**Calculated degrees of spin polarisation near the Fermi level of crystals of space group P4/mmm**

Listed below are the degrees of spin polarisation near the Fermi level of 8 crystals of space group P4/mmm, as obtained from calculations at the revPBE level with Quantum ESPRESSO 7.5. The calculations were performed on structures that had been relaxed with PBE beforehand. It should be added that the mean atomic mass follows from the formula alone and is not an outcome of the calculations.

| crystal | mean atomic mass (u) | degree of spin polarisation (%) |
|---|---|---|
| FePbO2 | 74 | 73 |
| NbFePb2O6 | 66 | 49 |
| Ba2TaRuO6 | 65 | 38 |
| Ba2TaCoO6 | 61 | 58 |
| Ba2TaFeO6 | 61 | 62 |
| AlNi6Ru | 60 | 24 |
| CrAlNi6 | 54 | 63 |
| CaFeO2 | 32 | 64 |

No consistent tendency in the mean atomic mass can be read from the degree of spin polarisation near the Fermi level for this set of crystals. A comparison of CrAlNi6 and CaFeO2 shows that a nearly equal degree of spin polarisation near the Fermi level (63 %, 64 %) can go with a clearly different mean atomic mass (54 u, 32 u).

Calculations of this kind do not establish whether all of these crystals can be made, and some of them exist only on paper.